### Table of densities of states near the Fermi level for crystals of space group R3m

This table collects calculated densities of states near the Fermi level for 17 crystals of space group R3m, obtained with PBEsol in Quantum ESPRESSO 7.5. The structures were not relaxed with the method used here but with PBE. The mean atomic mass is fixed by the formula of each crystal.

| crystal | mean atomic mass (u) | DOS within 0.2 eV of the Fermi level (states/eV per atom) |
|---|---|---|
| In2AsN | 79.64 | 0.20 |
| InBP2 | 46.89 | 0.07 |
| ZrNbCN | 52.54 | 0.34 |
| Hf2Ti2C3N | 62.84 | 0.19 |
| Si2GeC | 35.20 | 0.23 |
| SrTiNi2Sb2 | 82.73 | 0.32 |
| TiBiO3 | 60.97 | 0.65 |
| TaSi4C5 | 35.33 | 0.27 |
| HfNbCN | 74.35 | 0.34 |
| ZrHf3CN3 | 85.09 | 0.29 |
| Cu3Ag3Sn2 | 93.96 | 0.23 |
| CdCuO2 | 51.99 | 0.80 |
| Al2NiCu | 44.05 | 0.47 |
| Si3Ge4Sn | 61.69 | 0.06 |
| TiNbCN | 41.70 | 0.35 |
| Mn2SbAsO6 | 40.26 | 0.15 |
| Ga2SbAs | 84.03 | 0.04 |

Among these crystals, the density of states near the Fermi level is highest for CdCuO2 (0.80 states/eV per atom) and lowest for Ga2SbAs (0.04 states/eV per atom). Within this table, the density of states near the Fermi level cannot be read from the mean atomic mass. The mean atomic mass is almost equal for ZrNbCN and CdCuO2, at 52.54 u and 51.99 u. Their densities of states near the Fermi level differ clearly, at 0.34 states/eV per atom and 0.80 states/eV per atom. These results do not establish that every crystal listed can be synthesised. Some of the crystals are known only from calculations.